Listed below are 11 crystals that contain manganese with their Fermi velocity and density of states near the Fermi level. These are calculated values, obtained with LDA in SIESTA. All structures had first been relaxed with PBE, and the calculations were made on those. Unlike the other columns, the mean atomic mass is taken from the formula rather than from the calculations.

```
crystal                mean atomic mass (u)  mean Fermi velocity (×10⁵ m/s)  DOS within 0.2 eV of the Fermi level (states/eV per atom)
MnNiAs (half-Heusler)                    63                           6.349                                                        0.3
MnCrTe2 (P4/mmm)                         91                           5.468                                                        0.5
MnB2 (P6/mmm)                            26                           4.632                                                        0.3
NbMn (R-3m)                              74                           4.427                                                        1.0
MnCd2Rh (Heusler)                        96                           4.392                                                        0.7
MnNi2Sn (Heusler)                        73                           4.317                                                        0.7
MnNiO2 (P4/mmm)                          36                           3.639                                                        0.7
MnFeNi2 (P4/mmm)                         57                           2.901                                                        1.0
MnNi2Pt (Pmmm)                           92                           2.116                                                        1.4
Mn2CoSn (F-43m)                          72                           1.865                                                        1.5
MnCo2Ni (Pmm2)                           58                           1.677                                                        1.6
```

There is a general tendency for the density of states near the Fermi level to be lower where the Fermi velocity is higher. An exception can be seen in NbMn, whose Fermi velocity (4.427 ×10⁵ m/s) is higher than that of MnNiO2 (3.639 ×10⁵ m/s), while its density of states near the Fermi level (1.0 states/eV per atom) is higher than that of MnNiO2 (0.7 states/eV per atom). The highest Fermi velocity belongs to MnNiAs (6.349 ×10⁵ m/s), and the lowest Fermi velocity to MnCo2Ni (1.677 ×10⁵ m/s).